Density of states near the Fermi level, defect formation energy and maximum shift of a host atom of point defects in crystals that contain platinum

The following table covers 15 point defects in crystals that contain platinum. Their density of states near the Fermi level, defect formation energy and maximum shift of a host atom are not measured values but results of PBEsol calculations that I carried out with the unnamed plane-wave code.

| crystal | crystal structure | defect | DOS within 0.4 eV of the Fermi level (states/eV per atom) | defect formation energy (eV) | max. shift of a host atom (Å) |
|---|---|---|---|---|---|
| Fe6AuPt | P4/mmm | Au-on-Fe antisite (next to 8 Fe and 4 Pt), cell of 32 atoms | 1.0 | 0.237 | 0.127 |
| ZnAgPt2 | Pmmm | Zn vacancy, +1% biaxial strain in the (100) plane, cell of 31 atoms | 0.5 | 2.660 | 0.112 |
| LaPt2Si2 | I4/mmm | Si interstitial, cell of 26 atoms | 0.5 | 3.178 | 0.476 |
| ThPt2 | cubic Laves | Th vacancy, cell of 23 atoms | 0.6 | -2.585 | 0.545 |
| Ni3Pd2PtSi3 | Amm2 | Pt-on-Si antisite (next to 6 Ni, 2 Pd and 1 Pt), cell of 36 atoms | 0.4 | 4.120 | 0.424 |
| Ga7Pt3 | Im-3m | Pt interstitial, cell of 41 atoms | 0.3 | 0.529 | 0.169 |
| CoNiPt2Si4 | Pm | Co-on-Pt antisite (next to 2 Co, 2 Pt and 6 Si), cell of 32 atoms | 0.3 | 0.378 | 0.151 |
| LaPt3Si | P4mm | La vacancy, cell of 29 atoms | 0.4 | 4.602 | 0.146 |
| Pt5Rh3 | I4/mmm | Rh vacancy (next to 10 Pt and 2 Rh), −0.5% biaxial strain in the (001) plane, cell of 31 atoms | 1.5 | 1.025 | 0.051 |
| PdPtSiGe | Pmc2_1 | Pt interstitial, cell of 33 atoms | 0.3 | 1.292 | 0.381 |
| Al4NiPt3 | R3 | B interstitial, −0.5% biaxial strain in the (0001) plane, cell of 33 atoms | 0.2 | 2.103 | 0.437 |
| PdPt7Si7Ge | Pm | Pt vacancy (site 1 of 7), cell of 31 atoms | 0.3 | 2.077 | 0.364 |
| NbPt8 | I4/mmm | Pt vacancy (next to 1 Nb and 11 Pt), cell of 26 atoms | 0.8 | 1.701 | 0.071 |
| MnNi9Pt2 | Cmmm | Pt vacancy, cell of 23 atoms | 1.4 | 2.126 | 0.074 |
| Zr3TiPt4Si4 | Pm | Ti-on-Zr antisite (next to 6 Pt, 5 Si, 2 Ti and 2 Zr), cell of 24 atoms | 0.4 | 0.554 | 0.061 |

In this table, the maximum shift of a host atom and the defect formation energy show no clear relation to each other. Of the crystals in the table, the La vacancy in LaPt3Si has the highest defect formation energy (4.602 eV) and the Th vacancy in ThPt2 the lowest (-2.585 eV). Each defect is neutral, and its energy is stated for atoms exchanged with the pure elements.